# Calculated defect formation energy and gap between filled and empty levels of point defects in crystals that contain selenium

Listed in this table are 8 point defects in crystals that contain selenium, together with their defect formation energy and gap between filled and empty levels. All values were calculated with r2SCAN+D3(BJ) using the unnamed plane-wave code.

| crystal | crystal structure | defect | defect formation energy (eV) | gap between filled and empty levels (eV) |
|---|---|---|---|---|
| Ga3InSe2S2 | P3m1 | S-on-Se antisite (site 1 of 2), cell of 32 atoms | -0.26 | 1.478 |
| Ga8Se5S3 | P3m1 | Cu interstitial, cell of 49 atoms | 2.24 | 0.000 |
| Sb6Te4Se4S | Cm | Se vacancy (3-fold site), cell of 29 atoms | 1.52 | 0.631 |
| Bi4Te3Se3 | R3m | Te vacancy (site 1 of 3), cell of 29 atoms | 1.80 | 0.300 |
| Hf2SnSe3S3 | P3m1 | Se-on-S antisite (site 1 of 3), cell of 63 atoms | 0.51 | 0.526 |
| WMoSe2S2 | Cm | W vacancy, cell of 35 atoms | 6.27 | 0.000 |
| Hf3Se5S | Cm | Se vacancy (site 2 of 5), cell of 26 atoms | 4.05 | 0.000 |
| GaInSeS | P-6m2 | S vacancy, cell of 31 atoms | 2.63 | 0.569 |

The defect formation energy generally decreases as the gap between filled and empty levels increases. Where the gap between filled and empty levels is larger, the defect formation energy is for the most part lower. An exception is found in the S vacancy in GaInSeS and the Te vacancy in Bi4Te3Se3. The gap between filled and empty levels of the S vacancy in GaInSeS is larger (0.569 eV against 0.300 eV), but its defect formation energy, at 2.63 eV, is higher than that of the Te vacancy in Bi4Te3Se3, at 1.80 eV.

The defects are neutral, and their energies refer to atoms exchanged with the pure elements.